For 7 crystals of space group I4_1/amd that contain aluminium, the lattice parameter a and density were calculated with SevenNet-l3i5 using SevenNet. The results are given below. No calculation is involved in the mean atomic mass, which is determined by the formula.

\begin{tabular}{lrrr}
\hline
crystal & a (Å) & mean atomic mass (u) & density (g/cm³) \\
\hline
TiAl2 & 3.9686 & 33.9 & 3.535 \\
V2AlO4 & 5.9387 & 27.6 & 4.316 \\
Al2Mo & 3.9322 & 50.0 & 5.425 \\
TiAl & 3.8954 & 37.4 & 3.725 \\
YAlN2 & 4.7218 & 36.0 & 4.963 \\
NbAl & 3.9219 & 59.9 & 5.841 \\
Al & 5.2816 & 27.0 & 2.324 \\
\hline
\end{tabular}

V2AlO4 shows the largest lattice parameter a, 5.9387 Å, while TiAl shows the smallest lattice parameter a, 3.8954 Å. The mean atomic mass is mostly lower where the lattice parameter a is larger, though not in every case.

The tendency does not hold for V2AlO4 and Al. Although V2AlO4 has the larger lattice parameter a, 5.9387 Å compared with 5.2816 Å, its mean atomic mass of 27.6 u is higher than the 27.0 u of Al. TiAl2 and Al2Mo have nearly the same lattice parameter a (3.9686 Å and 3.9322 Å), but their mean atomic mass differs clearly: 33.9 u against 50.0 u.